Calculated ionisation energy, band gap and electron affinity of films with (11-20) faces

Here we look at 9 films with (11-20) faces. For each one, r2SCAN+D4 calculations in the unnamed code gave the ionisation energy, band gap and electron affinity shown in the table. The structures themselves were relaxed with PBEsol, not with the method used for the values.

```
crystal,crystal structure,film,ionisation energy (eV),band gap (eV),electron affinity (eV)
Al2O3(11-20),R-3,9.6 Å,7.64,4.4,3.23
Na3I2Br(11-20),P-6m2,6.5 Å,6.16,4.2,1.94
InF3(11-20),R-3c,8.1 Å,10.04,3.9,6.16
ZnHgSeS(11-20),P3m1,4.0 Å,6.05,2.3,3.72
Al2GaAs3(11-20),P3m1,4.0 Å,5.74,2.1,3.66
Zn2Hg3Te4Se(11-20),R3m,6.6 Å,5.29,1.4,3.86
GaInSb2(11-20),R3m,4.5 Å,5.02,1.3,3.75
In2AsP(11-20),R3m,10.6 Å,5.24,1.2,4.03
GaIn3N4(11-20),R3m,8.6 Å,5.35,0.7,4.66
```

The largest band gap in the table belongs to Al2O3(11-20) (4.4 eV), the smallest to GaIn3N4(11-20) (0.7 eV). Crystals with a higher ionisation energy mostly have a larger band gap as well. An exception is GaIn3N4(11-20): its ionisation energy is higher than that of GaInSb2(11-20) (5.35 eV against 5.02 eV), yet its band gap is smaller (0.7 eV against 1.3 eV). Mean band gap: 1.4 eV for the 3 crystals that contain gallium, 2.9 eV for all others.